The table lists bulk modulus and transverse speed of sound for 9 crystals of space group Imm2 that contain molybdenum, all calculated at the MACE-MPA-0 level with MACE.

```
crystal    bulk modulus (GPa)  transverse speed of sound (km/s)
ZrHfMoN3                238.8                               3.0
Hf3MoN2                 187.4                               2.6
Cr3MoN2                 199.5                               3.3
TiMo3N2                 258.8                               3.3
NbWMoSi6                236.7                               4.8
Ti3Al8Mo                130.7                               4.1
Ti2Mo2CN3               304.8                               4.2
PdRh7Mo                 252.0                               3.3
Ti3MoN2                 177.6                               3.9
```

No clear relation between transverse speed of sound and bulk modulus shows up in this table. Between Ti3Al8Mo (130.7 GPa) and Ti2Mo2CN3 (304.8 GPa) lies the whole spread of bulk modulus in this table.